Computed net spin moments per atom of crystals that contain oxygen

What you see in the table are the net spin moments per atom of 11 crystals that contain oxygen, calculated with PBE using CP2K. The crystal structures were relaxed beforehand with PBEsol, and these calculations start from those structures. The mean atomic mass is not a calculated result. It follows directly from the formula.

| crystal | structure | mean atomic mass (u) | net moment per atom (μB) |
|---|---|---|---|
| LaCeO3 | P3m1 | 65 | 0.000 |
| CoO | rock salt | 37 | 1.466 |
| NaMnO2 | P-1 | 27 | 0.000 |
| TiCrO4 | Pmn2_1 | 27 | 0.333 |
| Al2CoO4 | spinel | 25 | 0.000 |
| Li2Cr3SeO8 | R-3m | 27 | 0.571 |
| HfVO4 | Pmn2_1 | 49 | 0.167 |
| Ta2NiO6 | P-1 | 57 | 0.222 |
| Li2NiW2O8 | P-1 | 44 | 0.154 |
| VO2 | I4/mmm | 28 | 0.331 |
| Fe3O4 | Fd-3m | 33 | 0.571 |

If you look for a relation between the net spin moment per atom and the mean atomic mass here, you won't find a clear one.